The following table collects the calculated minimum optical phonon frequency and elastic constant C11 of 11 crystals of four elements. The calculations were carried out in the unnamed code at the r2SCAN level. No calculation enters the mean atomic mass, which is given by the formula of each crystal.

```
crystal             min. optical phonon at Γ (cm⁻¹)  C11 (GPa)  mean atomic mass (u)
Lu5Y2GaN8 (P4/mmm)                             -222        355                  77.2
KNaTa2O6 (P4/mmm)                               -54        470                  52.0
La4CdS6O (P6_3mc)                                39        116                  73.0
Mg2Zn2SeS3 (P3m1)                                47        102                  44.3
AlInCu2O4 (P-3m1)                                53        211                  41.6
Al5GaP3N3 (P3m1)                                 66        211                  28.3
Ca4BiAsO (I4mm)                                  76        111                  65.7
Al3Ga2InP6 (P31m)                                89        157                  43.4
AlGaIn2O6 (P-6m2)                                92        308                  42.2
HfNb3C2N2 (P-6m2)                                96        567                  63.7
TiAlWMo (F-43m)                                 133        220                  88.7
```

The elastic constant C11 gives no reliable indication of the mean atomic mass in this set. The 3 crystals that contain nitrogen have a mean elastic constant C11 of 378 GPa. For the remaining crystals the mean is 212 GPa. With respect to the elastic constant C11, the extremes are HfNb3C2N2 at 567 GPa and Mg2Zn2SeS3 at 102 GPa. Negative values among the phonon frequencies in the table stand for imaginary frequencies, and these mark the structure as unstable in its present form. Calculations of this kind do not establish whether all of these crystals can be made. Some of them exist only on paper.